## Table of minimum direct gaps for crystals that contain arsenic

We calculate the minimum direct gaps of 15 crystals that contain arsenic with HSE06 in VASP 6.6.1, and the table below gives the results. These calculations start from structures that we relax beforehand with r2SCAN. The column of mean atomic masses needs no calculation, since the formula fixes it. These calculations leave open whether every crystal here can be made. Some of them exist only on paper.

```
crystal,structure,minimum direct gap (eV),mean atomic mass (u)
AlGa2As3,P3m1,1.68,65
AlInSbAs,P3m1,0.65,85
B2AsP,Cm,2.11,32
In3SbAs2,Imm2,0.18,103
GaBAsP,R3m,1.10,47
AsF3,Fm-3m,4.17,33
GaInAsN,Pmc2_1,0.40,68
NaSrAs,half-Heusler,2.14,62
Ga3AsP2,Imm2,2.30,58
B3AsP2,Cmc2_1,2.06,28
Ga3As2P,I-4m2,1.81,65
Al3SbAsP,Cm,1.49,51
Al5GaAs6,P-4m2,2.10,55
AlInAs2,R3m,1.37,73
Ga3In2As5,Cm,0.81,81
```

The minimum direct gap is largest for AsF3, at 4.17 eV, and smallest for In3SbAs2, at 0.18 eV. We see minimum direct gap and mean atomic mass move in opposite directions in most rows: a crystal with a larger minimum direct gap usually has a lower mean atomic mass. NaSrAs and GaBAsP go against this tendency: NaSrAs has the larger minimum direct gap (2.14 eV against 1.10 eV), yet its mean atomic mass is higher, 62 u against 47 u. The tendency fails for Ga3AsP2 and B3AsP2 too. Here Ga3AsP2 reaches the larger minimum direct gap (2.30 eV against 2.06 eV), and yet the mean atomic mass of Ga3AsP2 is higher than that of B3AsP2, at 58 u compared with 28 u. We split the table into the 5 crystals that contain indium and the others. The mean minimum direct gap is 0.68 eV for the first group and 2.10 eV for the second.